Elastic constant C12 and transverse speed of sound of crystals of space group P-3m1 that contain carbon

PET-OMat-S calculations in UPET gave the elastic constant C12 and transverse speed of sound listed here for 13 crystals of space group P-3m1 that contain carbon.

| crystal | C12 (GPa) | transverse speed of sound (km/s) |
|---|---|---|
| HfTa2C3 | 145 | 3.7 |
| HfTi2C3 | 139 | 4.6 |
| Zr2BC | 114 | 4.3 |
| ZrNbC2 | 133 | 4.8 |
| TaNbC | 117 | 3.0 |
| Zr2VCN2 | 138 | 4.6 |
| Zr2PC | 91 | 3.7 |
| Zr8Al4CN3 | 75 | 3.9 |
| HfNb2CN2 | 129 | 3.6 |
| TiCrAlC | 62 | 4.9 |
| Ti2Nb4C3 | 107 | 3.0 |
| HfTi2CN2 | 138 | 4.5 |
| TaNb2C3 | 172 | 4.1 |

These data show no clear trend of transverse speed of sound with elastic constant C12. Averaged over the 3 crystals that contain tantalum, the elastic constant C12 is 145 GPa, against 113 GPa for the remainder. The elastic constant C12 ranges from 62 GPa for TiCrAlC to 172 GPa for TaNb2C3.